## Crystals of two elements and their elastic constant C11 and density of states near the Fermi level

I ran PBEsol calculations in the unnamed code for 19 crystals of two elements. The table gives their elastic constant C11 and density of states near the Fermi level.

```
crystal              C11 (GPa)  DOS within 0.2 eV of the Fermi level (states/eV per atom)
ThDy (CsCl type)             5                                                      4.043
Ni7Pd (Fm-3m)              305                                                      1.602
AgPt7 (Fm-3m)              347                                                      1.315
MnCo2 (cubic Laves)        245                                                      1.103
ScAg (CsCl type)           116                                                      0.839
AlMo3 (Cu3Au type)         206                                                      0.789
CoGe (CsCl type)           213                                                      0.768
Lu2C (R-3m)                176                                                      0.763
GaRe3 (Pm-3n)              533                                                      0.760
LiHf2 (I4/mmm)             148                                                      0.556
SiSn (NiAs type)            87                                                      0.517
Ta2Ni3 (P4/nmm)            298                                                      0.491
ThN (rock salt)            366                                                      0.473
CaCu2 (I4/mmm)              85                                                      0.428
MoB2 (I4_1/amd)            543                                                      0.424
InPd (CsCl type)           157                                                      0.348
WGe2 (P6_222)              316                                                      0.296
Al2Pt (I4/mmm)             179                                                      0.236
SrSi2 (CdI2 type)          133                                                      0.236
```

In this set, the elastic constant C11 doesn't follow the density of states near the Fermi level in any clear direction. Lu2C has a density of states near the Fermi level of 0.763 states/eV per atom and GaRe3 one of 0.760 states/eV per atom, nearly the same. The elastic constant C11 is 176 GPa for Lu2C but 533 GPa for GaRe3.